**Comparing crystals of two elements by density of states near the Fermi level and Fermi velocity**

None of the numbers below were measured. The density of states near the Fermi level and Fermi velocity of these 14 crystals of two elements were calculated with PBE in Quantum ESPRESSO. For the geometry, an earlier relaxation with LDA was used. Mean atomic masses need no calculations of this kind, since the formula fixes them.

| crystal | structure | DOS within 0.2 eV of the Fermi level (states/eV per atom) | mean Fermi velocity (×10⁵ m/s) | mean atomic mass (u) |
|---|---|---|---|---|
| MnTe | NiAs type | 1.17 | 2.39 | 91.27 |
| LaY | WC type | 1.63 | 2.68 | 113.91 |
| FeNi3 | Cu3Au type | 0.71 | 2.98 | 57.98 |
| CoAg | WC type | 1.11 | 3.05 | 83.40 |
| MnFe2 | CdI2 type | 1.57 | 3.05 | 55.54 |
| WAs | I4_1md | 0.62 | 4.19 | 129.38 |
| MnSe | rock salt | 0.64 | 5.83 | 66.95 |
| TaRe | Cmmm | 0.51 | 7.03 | 183.58 |
| TiN | rock salt | 0.39 | 7.44 | 30.94 |
| PdSb | NiAs type | 0.43 | 8.29 | 114.09 |
| GaBi | NiAs type | 0.56 | 9.08 | 139.35 |
| ZrN | rock salt | 0.32 | 10.45 | 52.62 |
| GaBi | R-3m | 0.53 | 12.05 | 139.35 |
| GaBi | CsCl type | 0.55 | 12.43 | 139.35 |

Here Fermi velocity and density of states near the Fermi level pull in opposite directions. Where the Fermi velocity is higher, the density of states near the Fermi level is usually lower. Not every crystal fits. GaBi (CsCl type) has a Fermi velocity of 12.43 ×10⁵ m/s and TiN one of 7.44 ×10⁵ m/s, so the Fermi velocity of GaBi (CsCl type) is higher. Yet the density of states near the Fermi level of GaBi (CsCl type) is higher: 0.55 states/eV per atom against 0.39 states/eV per atom.

Likewise, GaBi (NiAs type) has a higher Fermi velocity than TaRe (9.08 ×10⁵ m/s and 7.03 ×10⁵ m/s respectively), yet its density of states near the Fermi level is higher: 0.56 states/eV per atom, compared with 0.51 states/eV per atom for TaRe. Averaged over the 3 crystals that contain manganese, the density of states near the Fermi level is 1.13 states/eV per atom. Averaged over all the others, it is 0.67 states/eV per atom.